This report covers 15 films that contain silicon. For each of them I calculated the minimum direct gap, electron affinity and ionisation energy with HSEsol in VASP, and the table gives the values. All structures were relaxed beforehand with PBEsol, and I kept them fixed for the calculations reported here.

```json
[
  {"crystal": "LaNbSi2O8(100)", "crystal structure": "I-4m2", "film": "10.3 Å", "minimum direct gap (eV)": 3.9, "electron affinity (eV)": 4.2, "ionisation energy (eV)": 8.113},
  {"crystal": "SiGeN2O(010)", "crystal structure": "Cm", "film": "8.9 Å", "minimum direct gap (eV)": 3.5, "electron affinity (eV)": 4.2, "ionisation energy (eV)": 7.525},
  {"crystal": "SiS2(110)", "crystal structure": "I-42d", "film": "13.6 Å", "minimum direct gap (eV)": 3.5, "electron affinity (eV)": 4.1, "ionisation energy (eV)": 7.505},
  {"crystal": "SiGeSn(100)", "crystal structure": "C2/m", "film": "12.4 Å, H-capped", "minimum direct gap (eV)": 1.3, "electron affinity (eV)": 3.8, "ionisation energy (eV)": 4.801},
  {"crystal": "SiO2(100)", "crystal structure": "rutile", "film": "8.4 Å", "minimum direct gap (eV)": 6.6, "electron affinity (eV)": 3.5, "ionisation energy (eV)": 10.093},
  {"crystal": "Si3N4(0001)", "crystal structure": "P6_3/m", "film": "7.3 Å", "minimum direct gap (eV)": 3.2, "electron affinity (eV)": 3.5, "ionisation energy (eV)": 6.675},
  {"crystal": "Si3GeSn2(100)", "crystal structure": "I-4m2", "film": "8.3 Å, H-capped", "minimum direct gap (eV)": 1.5, "electron affinity (eV)": 3.4, "ionisation energy (eV)": 4.913},
  {"crystal": "Si2Sn(100)", "crystal structure": "I4_1/amd", "film": "4.1 Å, H-capped", "minimum direct gap (eV)": 2.0, "electron affinity (eV)": 3.2, "ionisation energy (eV)": 5.168},
  {"crystal": "SiGe(100)", "crystal structure": "Pmma", "film": "5.9 Å, H-capped", "minimum direct gap (eV)": 2.2, "electron affinity (eV)": 3.0, "ionisation energy (eV)": 5.150},
  {"crystal": "SiGeSn2(11-20)", "crystal structure": "R3m", "film": "4.3 Å, H-capped", "minimum direct gap (eV)": 2.6, "electron affinity (eV)": 3.0, "ionisation energy (eV)": 5.359},
  {"crystal": "Mg2Si2SO5(100)", "crystal structure": "–", "film": "12 Å, S at the surface", "minimum direct gap (eV)": 3.7, "electron affinity (eV)": 3.0, "ionisation energy (eV)": 6.665},
  {"crystal": "TiSiN2O(010)", "crystal structure": "Cc", "film": "5.8 Å", "minimum direct gap (eV)": 3.2, "electron affinity (eV)": 2.9, "ionisation energy (eV)": 6.101},
  {"crystal": "Si3Sn(11-20)", "crystal structure": "R3m", "film": "4.0 Å, H-capped", "minimum direct gap (eV)": 2.7, "electron affinity (eV)": 2.8, "ionisation energy (eV)": 5.509},
  {"crystal": "Si5Sn(11-20)", "crystal structure": "P3m1", "film": "4.0 Å, H-capped", "minimum direct gap (eV)": 2.7, "electron affinity (eV)": 2.8, "ionisation energy (eV)": 5.541},
  {"crystal": "MgSiO3(100)", "crystal structure": "–", "film": "12 Å, O at the surface", "minimum direct gap (eV)": 6.5, "electron affinity (eV)": 2.7, "ionisation energy (eV)": 9.079}
]
```

In this table, the ionisation energy and the electron affinity show no clear connection.